The table below lists the minimum direct gap, effective hole mass and effective electron mass of 12 crystals of four elements, calculated with WC in FLEUR MaX-R8.1. These calculations were performed on structures relaxed earlier with PBE. Only the mean atomic mass is taken directly from the formula rather than from the calculations.

```
crystal            minimum direct gap (eV)  hole mass (mₑ)  electron mass (mₑ)  mean atomic mass (u)
BaCd2AsP (P4mm)                       0.43             0.3                0.21                    94
Y6ScInN8 (P2/m)                       0.46             0.4                0.23                    50
Al2BAs2P (Imm2)                       0.59             0.2                0.35                    41
CaGaGeH (P3m1)                        0.66             0.1                0.21                    46
ZnBeTeSe (P3m1)                       1.18             0.3                0.14                    70
BaMg2AsP (P4mm)                       1.23             0.5                0.36                    58
YBiTeO2 (I4mm)                        1.29             0.4                0.17                    91
Y2ScInN4 (R-3m)                       1.46             0.4                0.40                    49
AlGaIn2O6 (P-6m2)                     1.85             1.9                0.22                    42
La2AlBiO6 (R-3)                       2.30             2.0                0.87                    61
Li2TaSbO6 (R-3)                       3.26             2.2                0.64                    41
Mg2TiSiO6 (R3)                        3.42             1.6                2.07                    22
```

The largest minimum direct gap in the table is that of Mg2TiSiO6, at 3.42 eV, whereas BaCd2AsP, at 0.43 eV, has the smallest. The effective hole mass tends to be larger where the minimum direct gap is larger, although the trend is not strict. One departure from the trend involves CaGaGeH and BaCd2AsP: CaGaGeH has the larger minimum direct gap of the two (0.66 eV versus 0.43 eV) but the smaller effective hole mass (0.1 mₑ versus 0.3 mₑ). The 5 crystals that contain oxygen have a mean minimum direct gap of 2.42 eV, compared with 0.86 eV for the remainder.